## Point defects in crystals that contain selenium and their calculated distance to the site's neighbours, density of states near the Fermi level and change in volume per atom

Calculations with PBE+D3(BJ) in GPAW give the distance to the site's neighbours, density of states near the Fermi level and change in volume per atom listed below for 8 point defects in crystals that contain selenium.

| crystal | crystal structure | defect | mean distance to neighbours (Å) | DOS within 0.4 eV of the Fermi level (states/eV per atom) | change in volume (%) |
|---|---|---|---|---|---|
| NbWTeSe3 | P3m1 | Bi-doped, cell of 24 atoms | 2.958 | 0.414 | 2.84 |
| PtSnSe4 | P-3m1 | Zr-doped, cell of 24 atoms | 2.686 | 0.263 | -0.19 |
| NbWSe2S2 | P-6m2 | Br-doped, cell of 24 atoms | 2.624 | 0.450 | 0.21 |
| Nb4Se5S3 | P3m1 | As-doped, cell of 36 atoms | 2.610 | 0.719 | -0.94 |
| V2Mo2Se3S5 | P3m1 | 16.7% As | 2.600 | 0.376 | -1.16 |
| Ta2Se | P4/nmm | S-doped, cell of 24 atoms | 2.565 | 0.528 | -1.07 |
| Hf2TeSeS2 | Pm | Ta-doped, cell of 24 atoms | 2.520 | 0.444 | -1.84 |
| NbWSeS3 | Pmm2 | 16.7% P | 2.440 | 0.495 | -0.71 |

Crystals with a larger change in volume per atom tend to have a larger distance to the site's neighbours as well. The tendency does not hold for every pair. For NbWSeS3 with 16.7% P, the change in volume per atom is larger than for V2Mo2Se3S5 with 16.7% As (-0.71 % and -1.16 %), but the distance to the site's neighbours is smaller (2.440 Å and 2.600 Å). Among the crystals listed, 5 contain sulfur. Their mean distance to the site's neighbours is 2.559 Å, compared with 2.736 Å for the rest.